## Calculated maximum atomic spin moment, density and volume per atom for crystals that contain arsenic

For 6 crystals that contain arsenic, maximum atomic spin moment, density and volume per atom were calculated with PBEsol in VASP and are given in the table. The mean atomic mass was not calculated but followed from the formula.

```
crystal,max. spin moment of an atom (μB),density (g/cm³),volume per atom (Å³),mean atomic mass (u)
MnAs (zinc blende),3.31,5.16,20.886,65
CaMnFeAs2 (I-4m2),2.16,5.99,16.673,60
Mn2AlAs3 (P-6m2),2.84,6.07,16.497,60
CrFeAs2 (Pmc2_1),1.23,7.96,13.437,64
Fe2Cu2AsP (P4mm),1.00,8.13,11.739,57
Co8As3P (Pm),0.35,9.04,11.133,61
```

The largest volume per atom was found for MnAs, at 20.886 Å³. The smallest volume per atom was that of Co8As3P, at 11.133 Å³. Without exception, the crystal ranked first in density ranked last in volume per atom, and so on down the list. Averaged over the 3 crystals that contain manganese, the volume per atom was 18.019 Å³. For the rest it was 12.103 Å³.